Listed here are density and mean nearest-neighbour distance for 9 crystals of three elements. They were obtained from calculations with VASP 6.6.1 at the r2SCAN+D3(BJ) level. Unlike the other columns, the mean atomic mass is obtained from the formula and not computed.

| crystal | structure | density (g/cm³) | mean atomic mass (u) | mean nearest-neighbour distance (Å) |
|---|---|---|---|---|
| AlBP2 | Pmm2 | 2.08 | 24.93 | 1.97 |
| AlB3Sb4 | Pmm2 | 4.47 | 68.31 | 2.21 |
| CdSe4S | Pmn2_1 | 4.00 | 76.73 | 2.35 |
| Na5PF2 | P4/mmm | 1.93 | 22.99 | 2.36 |
| Bi2S2O | P4/nmm | 7.64 | 99.62 | 2.50 |
| TaMo3Se8 | Pmm2 | 7.32 | 91.71 | 2.54 |
| As4Te3S3 | C2/m | 5.22 | 77.87 | 2.57 |
| SnSeS | Pm | 5.15 | 76.58 | 2.61 |
| LiAuSb | P4/nmm | 8.27 | 108.56 | 2.77 |

There is a tendency for the density to be higher in crystals whose mean nearest-neighbour distance is larger, with some exceptions. SnSeS and Bi2S2O do not follow this tendency. SnSeS has the larger mean nearest-neighbour distance (2.61 Å against 2.50 Å), but its density (5.15 g/cm³) is lower than that of Bi2S2O (7.64 g/cm³).